Overview of the calculated band gap and lattice thermal conductivity at 300 K of crystals of three elements

For 10 crystals of three elements, the band gap and lattice thermal conductivity at 300 K were calculated with r2SCAN using VASP, and the results are given in the table.

```
crystal   structure  band gap (eV)  lattice thermal conductivity at 300 K (W/(m K))
Cd3TeS2       I-4m2            1.0                                             4.88
Zn2SO        Pmc2_1            1.5                                            17.40
Li2HfN2       P-3m1            2.3                                            14.90
Mg2ZnO3      I4/mmm            3.1                                            20.73
AlAsS4          I-4            2.0                                             6.32
Cd4TeSe3      P-43m            0.9                                             5.38
MgZn3O4        Pmmm            2.0                                            11.32
KCdP         P4/nmm            1.0                                             2.75
KMgSb        P4/nmm            1.7                                             3.78
Al2CO         I-42d            2.3                                            42.38
```

A broad positive relation between band gap and lattice thermal conductivity at 300 K is seen: the crystals with a larger band gap mostly show a higher lattice thermal conductivity at 300 K. One deviation is seen for AlAsS4 compared with Zn2SO: the band gap is larger for AlAsS4 (2.0 eV) than for Zn2SO (1.5 eV), whereas the lattice thermal conductivity at 300 K of AlAsS4 (6.32 W/(m K)) is lower than that of Zn2SO (17.40 W/(m K)). KMgSb and Cd4TeSe3 likewise run counter to the trend, since for KMgSb a larger band gap (1.7 eV versus 0.9 eV) is accompanied by a lower lattice thermal conductivity at 300 K (3.78 W/(m K) versus 5.38 W/(m K)). A mean lattice thermal conductivity at 300 K of 22.96 W/(m K) is obtained for the 4 crystals that contain oxygen, and one of 6.33 W/(m K) for the rest. Values of the lattice thermal conductivity at 300 K range from 2.75 W/(m K) for KCdP to 42.38 W/(m K) for Al2CO.